### The density, Poisson's ratio and lattice parameter a of crystals of space group I-4m2

The following table gathers 9 crystals of space group I-4m2. For each of them, the density, Poisson's ratio and lattice parameter a were obtained by calculation with GFN1-xTB in tblite 0.8.0.

```
crystal    density (g/cm³)  Poisson's ratio  a (Å)
In3As2P              5.281             0.37  4.269
Si2Sn                3.850             0.33  4.129
Si5Sn                3.066             0.31  4.033
Al3As2P              3.366             0.30  3.936
AlGa2As3             4.663             0.29  4.046
AlGa2As2P            4.238             0.29  4.009
Ga3As2P              4.598             0.28  4.052
AlGa2AsP2            3.739             0.27  4.002
Si4PbC5              5.138             0.24  3.240
```

As a broad tendency, the crystals with the higher Poisson's ratio are also those with the larger lattice parameter a, but the tendency admits exceptions. The tendency does not hold for Al3As2P and Ga3As2P. Here the crystal with the higher Poisson's ratio, Al3As2P (0.30 against 0.28), has the smaller lattice parameter a: 3.936 Å against 4.052 Å. Along the series Al3As2P 0.30, Ga3As2P 0.28, In3As2P 0.37, in which a single element moves down its group, the Poisson's ratio does not change monotonically.